The table lists mean nearest-neighbour distance and density for 12 crystals that contain hafnium. All values were calculated with r2SCAN in the unnamed plane-wave code.

| crystal | structure | mean nearest-neighbour distance (Å) | density (g/cm³) |
|---|---|---|---|
| Hf2TiC3 | Cmmm | 2.241 | 10.36 |
| Hf6NbC4N3 | R3m | 2.263 | 12.39 |
| Hf3SiO8 | Immm | 1.911 | 8.47 |
| HfTi3C4 | P4/mmm | 2.151 | 7.12 |
| ZrHf2SnO8 | Pmm2 | 2.048 | 8.54 |
| HfPdO3 | R-3 | 2.066 | 8.84 |
| HfTaW2Si4 | Pm | 2.518 | 11.56 |
| HfGe3O8 | P-42m | 1.820 | 7.19 |
| Hf4NbN5 | R-3m | 2.238 | 12.74 |
| HfCdO3 | R3c | 2.087 | 8.82 |
| HfMoN2 | P-3m1 | 2.226 | 11.51 |
| ZrHf2WN4 | Cmmm | 2.236 | 12.66 |

Of all entries, HfTaW2Si4 shows the largest mean nearest-neighbour distance (2.518 Å) and HfGe3O8 the smallest (1.820 Å). Sorting by density brings out a trend. A higher density generally means a larger mean nearest-neighbour distance. The tendency does not always hold. For ZrHf2SnO8, the density is higher than for HfTi3C4 (8.54 g/cm³ against 7.12 g/cm³), and still its mean nearest-neighbour distance is smaller (2.048 Å against 2.151 Å).